# Calculated band gaps for crystals of three elements

For 14 crystals of three elements, I calculated the band gaps with TASK in VASP 6.6.1, and the results are in the table below. These calculations start from structures that had already been relaxed with r2SCAN. Only the mean atomic mass is not a result of the calculations, since it follows from the formula.

| crystal | structure | band gap (eV) | mean atomic mass (u) |
|---|---|---|---|
| AgC2N3 | Cmcm | 4.1 | 29 |
| BaSrO2 | P4/mmm | 3.6 | 64 |
| GaInS3 | Cc | 2.7 | 56 |
| ScInN2 | Pmmn | 2.6 | 47 |
| SrMg2P2 | P-3m1 | 2.5 | 40 |
| LaSO | Cmce | 2.3 | 62 |
| AlCuSe2 | P6_3/mmc | 2.1 | 62 |
| ScAlN2 | Pmmn | 1.7 | 25 |
| Ga2InN3 | Imm2 | 1.6 | 49 |
| B5SbAs4 | R3m | 1.0 | 48 |
| AlGa2Sb3 | P3m1 | 1.0 | 89 |
| VSnO4 | P-42_1m | 0.6 | 39 |
| HfGeSe | P4/nmm | 0.0 | 110 |
| Nb2V2N5 | Cm | 0.0 | 40 |

For these crystals, the band gap does not follow the mean atomic mass in any obvious way.